Minimum direct gaps were calculated for 7 crystals of space group I-42m that contain oxygen with rSCAN in GPAW and are collected below. Crystal structures were relaxed with PBEsol before these calculations. The mean atomic mass needs no calculation and is given from the formula.

| crystal | mean atomic mass (u) | minimum direct gap (eV) |
|---|---|---|
| KScTi2O6 | 27.58 | 2.446 |
| SrCaTi2O6 | 31.94 | 2.659 |
| Sc2ZrPbO6 | 48.43 | 3.114 |
| ZrHf2TiO8 | 52.01 | 3.992 |
| KScHf2O6 | 53.70 | 3.690 |
| Hf3TiO8 | 59.28 | 3.965 |
| ZrPbBi2O6 | 81.24 | 0.406 |

ZrHf2TiO8 has the largest minimum direct gap in the table, 3.992 eV. ZrPbBi2O6 has the smallest, 0.406 eV. In this set, mean atomic mass does not follow minimum direct gap in any clear way. 3 crystals contain hafnium. Their mean minimum direct gap is 3.882 eV, against 2.156 eV for the rest.